## Calculated density of states near the Fermi level and Fermi velocity of crystals of two elements

Using the unnamed code at the r2SCAN level, we obtain the density of states near the Fermi level and Fermi velocity of 9 crystals of two elements, listed in the table. We first relax all structures with PBEsol and then run the calculations on them. The formula fixes the mean atomic mass, so this column is not a calculated result.

```
crystal,structure,mean atomic mass (u),DOS within 0.2 eV of the Fermi level (states/eV per atom),mean Fermi velocity (×10⁵ m/s)
NiB,Cmcm,34.8,0.3,5.2
SnSb,I-4m2,120.2,0.5,10.5
CoCu,WC type,61.2,0.5,5.2
VGa2,P6/mmm,63.5,0.7,2.9
CuS,NiAs type,47.8,0.7,4.7
FeNi,R-3m,57.3,0.8,3.9
CrNi3,I4/mmm,57.0,0.9,2.7
NiMo,R-3m,77.3,1.1,4.5
RbO2,I4/mmm,39.2,1.9,1.1
```

Among the crystals, SnSb reaches the highest Fermi velocity with 10.5 ×10⁵ m/s, while RbO2 shows the lowest Fermi velocity with 1.1 ×10⁵ m/s. Crystals with a higher Fermi velocity mostly have a lower density of states near the Fermi level. A case that does not fit is the comparison of NiMo (Fermi velocity 4.5 ×10⁵ m/s, density of states near the Fermi level 1.1 states/eV per atom) with VGa2 (Fermi velocity 2.9 ×10⁵ m/s, density of states near the Fermi level 0.7 states/eV per atom), where the higher Fermi velocity is accompanied by a higher density of states near the Fermi level.